### Crystals that contain iron compared by band gap and maximum atomic spin moment

The table below lists 7 crystals that contain iron with their band gap and maximum atomic spin moment, all of them calculated with HSE06 in VASP.

<table>
<tr><th>crystal</th><th>structure</th><th>band gap (eV)</th><th>max. spin moment of an atom (μB)</th></tr>
<tr><td>Fe3Sn</td><td>Cu3Au type</td><td>0.00</td><td>3.01</td></tr>
<tr><td>NaFeBi2O6</td><td>R3</td><td>1.50</td><td>4.19</td></tr>
<tr><td>NaFeAs2O6</td><td>R3</td><td>2.86</td><td>4.18</td></tr>
<tr><td>Sr2YFeO6</td><td>Fm-3m</td><td>2.04</td><td>2.83</td></tr>
<tr><td>NaFeSb2O6</td><td>R3</td><td>2.95</td><td>4.17</td></tr>
<tr><td>BiFeO3</td><td>R3c</td><td>3.40</td><td>4.12</td></tr>
<tr><td>Sr2LuFeO6</td><td>Fm-3m</td><td>1.81</td><td>2.82</td></tr>
</table>

NaFeBi2O6 comes out with the largest maximum atomic spin moment in the table, 4.19 μB, while Sr2LuFeO6 has the smallest, 2.82 μB. In this table the maximum atomic spin moment and the band gap don't show any clear relation to each other. With maximum atomic spin moments of 4.19 μB and 4.17 μB, NaFeBi2O6 and NaFeSb2O6 are practically level, while their band gaps, 1.50 eV and 2.95 eV, differ clearly.